Poisson's ratio and minimum optical phonon frequency: calculated values for crystals of three elements

This table gives calculated values of the Poisson's ratio and minimum optical phonon frequency for 11 crystals of three elements, obtained with PET-MAD-S 1.6 in UPET.

| crystal | structure | Poisson's ratio | min. optical phonon at Γ (cm⁻¹) |
|---|---|---|---|
| CuAu2Sn | P4mm | 0.4238 | 41.42 |
| ScAlAs2 | P3m1 | 0.4080 | 49.80 |
| ZrCdN2 | P3m1 | 0.3677 | 72.58 |
| ZrCuN2 | P3m1 | 0.3459 | 110.83 |
| In5AsP4 | R3m | 0.3048 | 35.24 |
| Pb2SeS | C2/m | 0.2944 | 35.41 |
| PtRu2W | Amm2 | 0.2602 | 101.23 |
| HfTi2N3 | Immm | 0.2516 | 150.87 |
| TiSi4C5 | I-4m2 | 0.2479 | 170.02 |
| Nb2MoN3 | Cmcm | 0.2401 | 165.76 |
| MoSiGe | Fdd2 | 0.2029 | 144.38 |

Of the crystals listed, CuAu2Sn has the highest Poisson's ratio, 0.4238, and MoSiGe has the lowest, 0.2029. Sorted by minimum optical phonon frequency, the crystals fall roughly into the reverse order by Poisson's ratio. A higher minimum optical phonon frequency usually comes with a lower Poisson's ratio. Compare ScAlAs2 (minimum optical phonon frequency 49.80 cm⁻¹, Poisson's ratio 0.4080) with In5AsP4 (minimum optical phonon frequency 35.24 cm⁻¹, Poisson's ratio 0.3048). The minimum optical phonon frequency is higher for ScAlAs2, but the Poisson's ratio is higher, contrary to the tendency.